Worked example: change in volume per atom and distance to the site's neighbours of bismuth-doped crystals

We start from a table of 8 bismuth-doped crystals. For each one it gives the change in volume per atom and distance to the site's neighbours, as calculated with PET-OMAD-S in UPET 0.3.1.

| crystal | crystal structure | defect | change in volume (%) | mean distance to neighbours (Å) |
|---|---|---|---|---|
| WSiC2 | P6_3mc | Bi-doped, cell of 32 atoms | 4.101 | 2.2426 |
| NbO | Pm-3m | Bi-doped, cell of 24 atoms | 4.032 | 2.2877 |
| Si3Ge2SnC2 | R3m | Bi-doped, cell of 32 atoms | 1.581 | 2.3136 |
| SiGe | wurtzite | Bi-doped, cell of 48 atoms | 1.562 | 2.6448 |
| TaNb2Ru2W | P4mm | Bi-doped, cell of 24 atoms | 1.426 | 2.8370 |
| Ag5Pb2O6 | P-31m | Bi-doped, cell of 26 atoms | 0.777 | 2.3187 |
| MgPb2 | P-6m2 | Bi-doped, cell of 24 atoms | 0.326 | 3.3399 |
| NbAu3Te4 | P-43m | Bi-doped, cell of 32 atoms | -0.561 | 2.7882 |

If we order the crystals by change in volume per atom, the distance to the site's neighbours mostly falls along the list. Check Bi-doped SiGe and Bi-doped Ag5Pb2O6 for yourself. Bi-doped SiGe has the larger change in volume per atom (1.562 %, against 0.777 % for Bi-doped Ag5Pb2O6), yet its distance to the site's neighbours (2.6448 Å) is larger than that of Bi-doped Ag5Pb2O6 (2.3187 Å). The largest distance to the site's neighbours in the table is that of Bi-doped MgPb2, at 3.3399 Å. At the other end stands Bi-doped WSiC2, with 2.2426 Å.